The following table gives bulk modulus, elastic constant C13, elastic constant C44 and elastic constant C33 for 12 crystals that contain germanium, as calculated by CP2K 2026.2 at the PBE level.

| crystal | structure | bulk modulus (GPa) | C13 (GPa) | C44 (GPa) | C33 (GPa) |
|---|---|---|---|---|---|
| BaCaZn2Ge2 | P-6m2 | 42.5 | 16.64 | 21.94 | 66.0 |
| Ge3Pb | P-6m2 | 45.0 | 22.39 | 21.53 | 92.1 |
| Ge2PbSe3 | P-3m1 | 53.9 | 37.41 | 52.80 | 91.2 |
| SiGe4Sn | P3m1 | 56.8 | 24.88 | 35.54 | 121.2 |
| SiGe | P6_3mc | 74.2 | 22.46 | 45.40 | 181.3 |
| Ge3C | P-4m2 | 87.7 | 52.47 | 77.52 | 162.8 |
| LaMoGe3 | P6_3/mmc | 103.5 | 58.36 | 65.68 | 182.3 |
| NbGe2 | I4/mmm | 135.0 | 67.60 | 139.53 | 289.7 |
| Zn2GePbO6 | R3 | 147.5 | 87.71 | 54.04 | 213.7 |
| ZrGeO4 | I-4m2 | 159.6 | 121.33 | 37.53 | 230.9 |
| TiZn2GeO6 | R3 | 173.6 | 97.16 | 70.50 | 248.3 |
| HfZn2GeO6 | R3 | 186.1 | 115.24 | 86.71 | 260.1 |

A higher bulk modulus mostly goes with a higher elastic constant C13. SiGe departs from the tendency relative to Ge2PbSe3: bulk modulus 74.2 GPa against 53.9 GPa, elastic constant C13 22.46 GPa against 37.41 GPa. Its elastic constant C13 is thus lower although its bulk modulus is higher. Mean bulk modulus: 166.7 GPa for the 4 crystals that contain oxygen, 74.8 GPa for the rest. The largest value of bulk modulus belongs to HfZn2GeO6 (186.1 GPa), the smallest to BaCaZn2Ge2 (42.5 GPa).